This page collects calculated minimum direct gaps for 12 crystals with the wurtzite structure. The calculations used r2SCAN0 as implemented in VASP 6.6.1. Structures come from an earlier relaxation with PBEsol. Unlike the other columns, the mean atomic mass needs no calculation and follows from the formula.

| crystal | minimum direct gap (eV) | mean atomic mass (u) |
|---|---|---|
| BN | 11.1 | 12.41 |
| AlN | 6.6 | 20.49 |
| MgS | 5.6 | 28.18 |
| MgTe | 4.4 | 75.95 |
| GaN | 4.2 | 41.87 |
| CuI | 3.8 | 95.22 |
| AlAs | 3.5 | 50.95 |
| CdS | 3.3 | 72.23 |
| CuBr | 3.2 | 71.72 |
| CdSe | 2.6 | 95.69 |
| CdTe | 2.6 | 120.00 |
| AlSb | 2.6 | 74.37 |

Crystals that contain nitrogen (3 of them) average 7.3 eV in minimum direct gap, compared with 3.5 eV for the remaining entries. Crystals with a higher mean atomic mass mostly have a smaller minimum direct gap. The tendency does not hold for MgTe and AlAs. With a mean atomic mass of 75.95 u against 50.95 u, MgTe still has a minimum direct gap of 4.4 eV, which is larger than the 3.5 eV of AlAs.